## Computed formation energy, band gap and mean nearest-neighbour distance of crystals of two elements

The following table gives calculated formation energy, band gap and mean nearest-neighbour distance for 7 crystals of two elements. The calculations used PBE+D3(BJ) as implemented in Quantum ESPRESSO 7.5.

```json
[
  {"crystal": "LaI3", "structure": "R-3", "formation energy (eV/atom)": -1.819, "band gap (eV)": 2.818, "mean nearest-neighbour distance (Å)": 3.1621},
  {"crystal": "InSe", "structure": "NiAs type", "formation energy (eV/atom)": -0.426, "band gap (eV)": 0.000, "mean nearest-neighbour distance (Å)": 2.9303},
  {"crystal": "MgIn3", "structure": "I4/mmm", "formation energy (eV/atom)": -0.051, "band gap (eV)": 0.000, "mean nearest-neighbour distance (Å)": 3.2015},
  {"crystal": "NaI", "structure": "Cmmm", "formation energy (eV/atom)": -1.402, "band gap (eV)": 2.473, "mean nearest-neighbour distance (Å)": 3.1542},
  {"crystal": "Al3Si", "structure": "P6_3/mmc", "formation energy (eV/atom)": 0.095, "band gap (eV)": 0.000, "mean nearest-neighbour distance (Å)": 2.7529},
  {"crystal": "BiBr3", "structure": "C2/m", "formation energy (eV/atom)": -0.982, "band gap (eV)": 2.687, "mean nearest-neighbour distance (Å)": 2.8841},
  {"crystal": "Na3Sb", "structure": "Fm-3m", "formation energy (eV/atom)": -0.453, "band gap (eV)": 0.624, "mean nearest-neighbour distance (Å)": 3.1908}
]
```

Of all entries, the highest formation energy belongs to Al3Si (0.095 eV/atom) and the lowest formation energy to LaI3 (-1.819 eV/atom). As the band gap increases, the formation energy tends to decrease. BiBr3 has a larger band gap than NaI (2.687 eV against 2.473 eV), yet its formation energy is higher, at -0.982 eV/atom against -1.402 eV/atom.